**Calculated band gaps for crystals that contain tin**

For 10 crystals that contain tin, I calculated the band gaps with PBEsol in GPAW, and the results are in the table below. All structures had been relaxed beforehand with PBE. As for the mean atomic mass, that is taken from the formula rather than calculated.

```
crystal,structure,band gap (eV),mean atomic mass (u)
Al13Co2Sn,Amm2,0.0,36.7
HfSi3GeSnN8,Pm,1.9,40.4
Si2GeSnO8,Cmm2,2.1,31.3
Cu3Ag3Sn2,Pmm2,0.0,94.0
Si2GeSnO8,P1,2.9,31.3
SiSn3O8,R-3,1.0,42.7
GeSn3O8,Pmm2,0.5,46.4
TiSn,WC type,0.0,83.3
Si3SnO8,Fmm2,3.3,27.6
InAuSn2,P-3m1,0.0,137.3
```

Taking the 5 crystals that contain silicon, the mean band gap is 2.2 eV, against 0.1 eV for the rest. On the whole, the band gap falls as the mean atomic mass rises in this table. Against this, GeSn3O8 has a higher mean atomic mass than Al13Co2Sn (46.4 u against 36.7 u), while its band gap is larger: 0.5 eV against 0.0 eV.